# Calculated elastic constant C44, elastic constant C11 and Debye temperature of crystals of space group R-3m

For 6 crystals of space group R-3m I computed the elastic constant C44, elastic constant C11 and Debye temperature with PET-OMat-S in UPET 0.3.1. The table gives the results. The mean atomic mass requires no calculation beyond the formula itself.

```
crystal,C44 (GPa),C11 (GPa),mean atomic mass (u),elastic Debye temperature (K)
InFe6Si,46.1,239,59.75,358.82
Hf2Ni3S2,52.7,189,85.31,314.59
Co4RuSi10,70.6,242,41.18,497.22
Ta6Al7,70.7,281,98.04,381.86
TaW6Mo,132.4,436,172.49,348.33
CrMoC2,158.8,437,42.99,663.70
```

The highest Debye temperature I found is that of CrMoC2 (663.70 K). The lowest Debye temperature is that of Hf2Ni3S2 (314.59 K). Broadly, the mean atomic mass falls as the Debye temperature rises across the table, though not in every case. Ta6Al7 and InFe6Si go against this. Ta6Al7 has the higher Debye temperature of the two (381.86 K against 358.82 K), but its mean atomic mass of 98.04 u is higher than the 59.75 u of InFe6Si.